Calculated with HSEsol+SOC in the unnamed plane-wave code, the volume per atom, lattice parameter c and density of 8 crystals of space group Cmcm are collected in the table below.

```
crystal	volume per atom (Å³)	c (Å)	density (g/cm³)
TiB	10.27	3.02	4.7
NbB	11.11	3.15	7.7
HfB	12.68	3.21	12.4
BaAsF	23.36	4.36	5.5
Ti2V	15.29	4.47	5.3
Ti2Nb	17.03	4.64	6.1
Ti2W	16.05	4.70	9.6
Ti2Ta	17.11	4.70	8.9
```

Each step in Ti2V 4.47 Å, Ti2Nb 4.64 Å, Ti2Ta 4.70 Å swaps one element for a heavier member of the same group, and each step raises the lattice parameter c. As a general tendency, a larger volume per atom goes with a larger lattice parameter c in this table. One exception: BaAsF has the larger volume per atom (23.36 Å³ against 16.05 Å³ for Ti2W), yet its lattice parameter c (4.36 Å) is smaller than that of Ti2W (4.70 Å). The 3 crystals that contain boron have a mean lattice parameter c of 3.13 Å. The others average 4.57 Å.